## Comparison of crystals of space group C2/m by band gaps

We calculate band gaps for 9 crystals of space group C2/m with LDA, using ABINIT, and list them below. The crystal structures come from an earlier relaxation with PBEsol. The atomic mass column needs no calculation. Each value derives from the formula.

```
crystal     band gap (eV)  mean atomic mass (u)
NbAs2                0.00                 80.92
NbP2                 0.00                 51.62
Y6ScGaN8             0.24                 47.51
Y6ScInN8             0.43                 50.33
YIn2Cu3O6            1.09                 50.43
K2BaSnO4             1.58                 49.78
Y2InCu3O6            1.88                 48.27
Sc2GaCu3O6           2.07                 37.19
In2Si2O7             2.82                 36.16
```

Crystals with a higher mean atomic mass tend to have a smaller band gap. Exceptions exist, among them YIn2Cu3O6 and Y6ScGaN8. The mean atomic mass of YIn2Cu3O6 is higher (50.43 u versus 47.51 u), while its band gap is larger (1.09 eV versus 0.24 eV). The mean band gap is 1.89 eV for the 5 crystals that contain oxygen and 0.17 eV for all others. The crystals Y6ScGaN8 and Y2InCu3O6 have nearly the same mean atomic mass, 47.51 u and 48.27 u, but clearly different band gaps, 0.24 eV and 1.88 eV. Band gaps from LDA usually come out smaller than measured ones.